Volume per atom, lattice parameter c and lattice parameter b across crystals of space group C222 that contain oxygen

These are calculated values, not measured ones: volume per atom, lattice parameter c and lattice parameter b for 7 crystals of space group C222 that contain oxygen, computed with PET-OMat-S using UPET. The mean atomic mass is given by the composition, so it does not come out of the calculations.

| crystal | volume per atom (Å³) | c (Å) | mean atomic mass (u) | b (Å) |
|---|---|---|---|---|
| HfTiV2O8 | 12.210 | 5.43 | 38.0 | 9.947 |
| HfNbGe2O8 | 12.732 | 5.47 | 45.4 | 10.234 |
| ScNb2AlO8 | 12.755 | 5.54 | 32.1 | 10.012 |
| ZrHfTi2O8 | 13.041 | 5.54 | 41.1 | 10.191 |
| Hf3VO8 | 13.499 | 5.60 | 59.5 | 10.356 |
| Hf3SnO8 | 14.200 | 5.66 | 65.2 | 10.645 |
| Hf2TiO6 | 23.251 | 6.62 | 55.6 | 10.324 |

There is a tendency for the lattice parameter c to be larger where the volume per atom is larger. HfTiV2O8 sits at the low end with a volume per atom of 12.210 Å³, and Hf2TiO6 at the high end with 23.251 Å³.